Young's modulus, bulk modulus and minimum optical phonon frequency for a set of crystals that contain tin

Here we collect calculated Young's modulus, bulk modulus and minimum optical phonon frequency for 18 crystals that contain tin. The calculations used MACE-MPA-0 and were run in MACE.

\begin{tabular}{lrrrr}
\hline
crystal & structure & Young's modulus (GPa) & bulk modulus (GPa) & min. optical phonon at Γ (cm⁻¹) \\
\hline
CsSnBr3 & cubic perovskite & 24.02 & 18.81 & 18 \\
CuAu3Sn4 & C2/m & 48.15 & 72.73 & 33 \\
ZnCdSnO4 & Pmma & 122.57 & 128.31 & 50 \\
Ge3SnTeSe3 & P4/mmm & 71.11 & 54.85 & -99 \\
CuSnP2 & I-42d & 61.49 & 62.23 & 85 \\
Ni4CuPdSn2 & R-3m & 79.72 & 153.10 & 72 \\
Mg4SiSnO8 & I-4 & 95.74 & 102.35 & 104 \\
CuSnO2 & Pm & 86.76 & 79.33 & 56 \\
SnPb4Te5 & C2/m & 51.83 & 37.98 & 31 \\
VFe5Ge2Sn2 & Cm & 112.57 & 88.75 & 70 \\
FeCo2Sn3 & Cmmm & 159.56 & 118.04 & 70 \\
HfGeSn2O8 & Pmmm & 236.88 & 186.56 & 71 \\
Sn3Te2 & P2\_1/m & 23.25 & 31.24 & 14 \\
CdSnS2 & P4/mmm & 57.37 & 55.68 & 27 \\
GeSn2N4 & Pm & 98.72 & 129.71 & 64 \\
CoAg2Sn & F-43m & 45.22 & 99.94 & 107 \\
Nb6AlSnC2 & Fm-3m & 159.22 & 180.20 & -67 \\
BaSrTiSnO6 & F-43m & 233.04 & 150.37 & -66 \\
\hline
\end{tabular}

The Young's modulus and the bulk modulus tend to go together in this table: a higher Young's modulus usually comes with a higher bulk modulus. Ge3SnTeSe3 and CoAg2Sn go against this trend. Ge3SnTeSe3 has the higher Young's modulus of the two (71.11 GPa against 45.22 GPa), yet its bulk modulus (54.85 GPa) is lower than that of CoAg2Sn (99.94 GPa). The Young's modulus is highest for HfGeSn2O8 (236.88 GPa) and lowest for Sn3Te2 (23.25 GPa). The mean Young's modulus is 155.00 GPa for the 5 crystals that contain oxygen and 76.33 GPa for all others.

The phonon table uses negative numbers to denote imaginary frequencies. Where one occurs, the conclusion is that the structure is not stable in the form given.